## Electron affinity, ionisation energy and band gap of films that contain sulfur

Calculations with r2SCAN+D4 in VASP 6.6.1 give the electron affinity, ionisation energy and band gap shown here. The set holds 7 films that contain sulfur. Before these calculations, the crystal structures had been relaxed with another method, PBEsol.

\begin{tabular}{lrrrrr}
\hline
crystal & crystal structure & film & electron affinity (eV) & ionisation energy (eV) & band gap (eV) \\
\hline
MgZn2S3(100) & I-4m2 & 7.7 Å & 3.230 & 6.50 & 3.3 \\
Lu2S3(0001) & R-3c & 9.0 Å & 4.586 & 7.43 & 2.8 \\
NaBiSeS(11-20) & R3m & 4.1 Å & 2.585 & 5.02 & 2.4 \\
InS(001) & Pnnm & 7.9 Å & 4.101 & 5.74 & 1.6 \\
MgHg2SeS2(11-20) & P3m1 & 8.4 Å & 4.396 & 5.97 & 1.6 \\
BaAg2S2(11-20) & P-3m1 & 8.6 Å & 2.604 & 4.12 & 1.5 \\
Zn3Hg2SeS4(010) & Imm2 & 7.9 Å & 4.208 & 5.53 & 1.3 \\
\hline
\end{tabular}

The largest electron affinity belongs to Lu2S3(0001) (4.586 eV). The smallest electron affinity belongs to NaBiSeS(11-20) (2.585 eV). Crystals with a larger electron affinity mostly have a higher ionisation energy as well. The trend is not strict. Zn3Hg2SeS4(010) goes against this. Its electron affinity is larger than that of MgZn2S3(100), 4.208 eV against 3.230 eV. Yet its ionisation energy is lower: 5.53 eV against 6.50 eV.